Densities of states near the Fermi level of crystals that contain palladium

This table holds densities of states near the Fermi level for 14 crystals that contain palladium. The calculations used rev-vdW-DF2 as implemented in VASP. The relaxed structures come from PBE. Unlike the other columns, the mean atomic mass follows directly from the formula.

| crystal | structure | mean atomic mass (u) | DOS within 0.2 eV of the Fermi level (states/eV per atom) |
|---|---|---|---|
| Ni3PdSi3Ge | Pm | 54.92 | 0.296 |
| Co3PdSi3Ge | Pm | 55.01 | 0.362 |
| Ti3PdSi2Ge2 | Pm | 56.43 | 0.700 |
| Ni3PdSi2Ge2 | Pm | 60.49 | 0.295 |
| Co3PdSi2Ge2 | Pm | 60.58 | 0.405 |
| Pd2SiGe | P2_1 | 78.39 | 0.304 |
| Pd2SiGe | Pmn2_1 | 78.39 | 0.259 |
| NiPdGe | P4/nmm | 79.25 | 0.177 |
| NiPdIr2Si4 | Pm | 82.74 | 0.268 |
| PdPt3Si3Ge | Pm | 106.07 | 0.260 |
| PdPt3Si2Ge2 | Pm | 111.64 | 0.259 |
| PdTe2 | CdI2 type | 120.54 | 0.505 |
| TaPd3 | I4/mmm | 125.05 | 0.381 |
| Au2PdPt | P2/m | 173.86 | 0.640 |

In density of states near the Fermi level, NiPdGe sits at the bottom with 0.177 states/eV per atom. Ti3PdSi2Ge2 sits at the top with 0.700 states/eV per atom. Knowing the mean atomic mass of a crystal here does not tell much about its density of states near the Fermi level. For the 4 crystals that contain nickel, the density of states near the Fermi level averages 0.259 states/eV per atom. The remaining crystals average 0.407 states/eV per atom.